Band gaps of crystals that contain tin

The entries in the table are the band gaps of 9 crystals that contain tin, computed with LAK in VASP 6.6.1. The geometries entering these calculations come from an earlier relaxation with PBE. The column with the mean atomic mass is taken from the formula of each crystal rather than computed.

| crystal | structure | mean atomic mass (u) | band gap (eV) |
|---|---|---|---|
| SnPbBiAs | R3m | 152.45 | 0.000 |
| TaGeSnC | Pmm2 | 96.08 | 0.000 |
| TiCo2Sn | Heusler | 71.11 | 0.000 |
| SiGeSn3 | R3m | 91.37 | 0.000 |
| FeCu2SnS4 | Fmm2 | 53.74 | 0.285 |
| SnO2 | rutile | 50.24 | 1.681 |
| HfSnO4 | P-4m2 | 60.20 | 2.657 |
| Sr2ZrSnO6 | P4/mmm | 48.12 | 3.333 |
| Hf3SnO8 | Pmm2 | 65.18 | 3.538 |

On the whole, the mean atomic mass is lower where the band gap is larger. Hf3SnO8 and SnO2 go against this trend. Hf3SnO8 has the larger band gap of the two (3.538 eV against 1.681 eV), yet its mean atomic mass, 65.18 u, is higher than that of SnO2, 50.24 u. The mean band gap is 2.802 eV for the 4 crystals that contain oxygen and 0.057 eV for all other crystals in the table.